## Table of calculated volume per atom and net spin moment per atom: crystals of space group C2/m

The values in this table come from PBE+U calculations in VASP 6.6.1 and cover the volume per atom and net spin moment per atom of 11 crystals of space group C2/m. The mean atomic mass in the table follows from the formula and is not a calculated result.

```
crystal      mean atomic mass (u)  volume per atom (Å³)  net moment per atom (μB)
Zr2CdFe2F14                    35                 15.23                       0.0
K2FeF5                         29                 15.89                       0.0
MnSbPO5                        36                 12.63                       0.0
Ti8CrAg2O19                    32                 12.08                       0.1
Cs2Ti6V2O17                    34                 14.37                       0.1
Ti2V2Tl2O11                    46                 12.64                       0.1
CrCo4SbO8                      38                 11.41                       0.2
VMn5O8                         32                 12.09                       0.4
V2Mn9CrO16                     32                 12.01                       0.5
Na2Cr9O19                      27                 11.32                       0.6
Na4VFe3O8                      27                 11.00                       0.8
```

A larger net spin moment per atom tends to go with a smaller volume per atom in this table. The tendency does not hold between Cs2Ti6V2O17 and MnSbPO5: the net spin moment per atom is 0.1 μB for Cs2Ti6V2O17 and 0.0 μB for MnSbPO5, but the volume per atom is 14.37 Å³ for Cs2Ti6V2O17 and 12.63 Å³ for MnSbPO5, so Cs2Ti6V2O17 has the larger volume per atom. For the 3 crystals that contain iron, the mean volume per atom comes to 14.04 Å³. The remaining crystals average 12.32 Å³. Na4VFe3O8 marks the lower end of the volume per atom values with 11.00 Å³, and K2FeF5 the upper end with 15.89 Å³.